**Effective electron mass, band gap and mean nearest-neighbour distance across crystals of space group P1**

For 10 crystals of space group P1 I calculated the effective electron mass, band gap and mean nearest-neighbour distance with PBEsol, using VASP, and collected the results below.

| crystal | electron mass (mₑ) | band gap (eV) | mean nearest-neighbour distance (Å) |
|---|---|---|---|
| Zn6As2PBr3 | 0.429 | 0.3 | 2.38 |
| Al4GaInN6 | 0.251 | 2.6 | 1.91 |
| K4Zn3CdO6 | 0.226 | 1.1 | 2.16 |
| ZnHgSnSeS3 | 0.149 | 1.0 | 2.39 |
| AlIn5WO12 | 0.273 | 2.3 | 1.97 |
| LiMg2Ag3C4O12 | 0.716 | 1.7 | 1.54 |
| KNa3H4S4 | 0.437 | 3.0 | 1.86 |
| Sc4AlGa2BN8 | 1.027 | 1.4 | 1.87 |
| Si22GeSn | 0.268 | 0.4 | 2.36 |
| Li4Ge3SnN4O4 | 0.376 | 2.7 | 1.84 |

- Of all the crystals here, LiMg2Ag3C4O12 has the smallest mean nearest-neighbour distance, 1.54 Å, and ZnHgSnSeS3 the largest, 2.39 Å.
- Mean nearest-neighbour distance and band gap tend to move in opposite directions here. The crystals with a larger mean nearest-neighbour distance mostly show a smaller band gap.
- This does not hold for Al4GaInN6 and LiMg2Ag3C4O12, though: the mean nearest-neighbour distance of Al4GaInN6 is larger (1.91 Å compared with 1.54 Å), yet its band gap is larger than that of LiMg2Ag3C4O12 (2.6 eV compared with 1.7 eV).
- Look at Sc4AlGa2BN8 and Li4Ge3SnN4O4: mean nearest-neighbour distance of 1.87 Å and 1.84 Å, nearly equal, band gap of 1.4 eV and 2.7 eV, clearly not.